This table covers 6 crystals that contain cadmium. The columns give density, band gap and mean nearest-neighbour distance, calculated with revPBE+D3(BJ) using VASP 6.6.1.

| crystal | density (g/cm³) | band gap (eV) | mean nearest-neighbour distance (Å) |
|---|---|---|---|
| ZnCdTeSe (R3m) | 5.703 | 0.89 | 2.5362 |
| Zn3CdF8 (Pm-3m) | 5.481 | 3.15 | 2.2315 |
| Sr3CdF8 (Pm-3m) | 4.549 | 4.91 | 2.4609 |
| SrCd2F6 (P-3m1) | 5.336 | 3.69 | 2.3732 |
| MgCdAgSn (F-43m) | 7.293 | 0.00 | 2.9950 |
| CdSe (rock salt) | 7.101 | 0.00 | 2.8179 |

For the 3 crystals that contain fluorine, the mean band gap is 3.92 eV. For the rest it is 0.30 eV. Sorting by the band gap roughly sorts the crystals by the density in reverse.